We calculated the minimum direct gaps of 7 crystals of two elements with PBE, using GPAW. The table collects the results. All structures were first relaxed with PBEsol. The calculations here then started from them. The mean atomic mass is not a calculated result. It follows from the formula.

```
crystal  structure  minimum direct gap (eV)  mean atomic mass (u)
BeO       P4_2/mnm                     7.29                  12.5
BeO      rock salt                     8.60                  12.5
TiO2          Pbca                     2.36                  26.6
TeO2      P4_32_12                     2.99                  53.2
CdS      rock salt                     1.93                  72.2
ZrSe2       Pca2_1                     0.77                  83.1
Os2Si3       P-4c2                     0.78                  92.9
```

The minimum direct gap ranges from 0.77 eV for ZrSe2 up to 8.60 eV for BeO (rock salt). Crystals with a larger minimum direct gap mostly have a lower mean atomic mass. TiO2 and TeO2 are one counterexample. The minimum direct gap of TeO2 (2.99 eV) is larger than that of TiO2 (2.36 eV), but the mean atomic mass of TeO2 (53.2 u) is higher than that of TiO2 (26.6 u). Mean minimum direct gap: 5.31 eV for the 4 crystals that contain oxygen, 1.16 eV for all others.